**Data: density and volume per atom of crystals that contain platinum**

The following 14 crystals that contain platinum are listed with their density and volume per atom, as calculated in VASP 6.6.1 with PBEsol. The column of mean atomic mass follows directly from each formula.

| crystal | density (g/cm³) | volume per atom (Å³) | mean atomic mass (u) |
|---|---|---|---|
| Li2PtH2 (I4/mmm) | 7.31 | 9.585 | 42.2 |
| MnNi5Pt2 (Cmmm) | 12.88 | 11.906 | 92.3 |
| Fe3CoPt (P4mm) | 11.66 | 12.005 | 84.3 |
| Ti3Co2PtSi2Ge (Amm2) | 7.99 | 13.511 | 65.0 |
| Ni3PtSi8 (Pm-3m) | 5.96 | 13.826 | 49.7 |
| NiPt3Si4 (R3) | 11.28 | 13.911 | 94.5 |
| Ti3CoPt2Si2Ge (Amm2) | 9.37 | 14.211 | 80.2 |
| PtIr (Cmmm) | 21.68 | 14.833 | 193.7 |
| HfPt (P4/mmm) | 17.64 | 17.578 | 186.8 |
| Pt3Te3SeS2 (R3) | 9.84 | 20.825 | 123.5 |
| ZrPtSn (half-Heusler) | 10.57 | 21.201 | 135.0 |
| PtWTe2S2 (Cm) | 9.02 | 21.427 | 116.4 |
| Lu3NiPt2Bi3 (Imm2) | 12.97 | 22.770 | 177.9 |
| LaInPt (P-62m) | 10.72 | 23.179 | 149.6 |

LaInPt has the largest volume per atom in the table (23.179 Å³), Li2PtH2 the smallest (9.585 Å³). In most cases, the larger the volume per atom, the higher the mean atomic mass.

The tendency does not hold for PtWTe2S2 and PtIr. Although the volume per atom of PtWTe2S2 (21.427 Å³) is larger than that of PtIr (14.833 Å³), its mean atomic mass (116.4 u) is lower than that of PtIr (193.7 u). Crystals that contain cobalt (3 of them) average 13.242 Å³ in volume per atom. The remaining crystals average 17.367 Å³.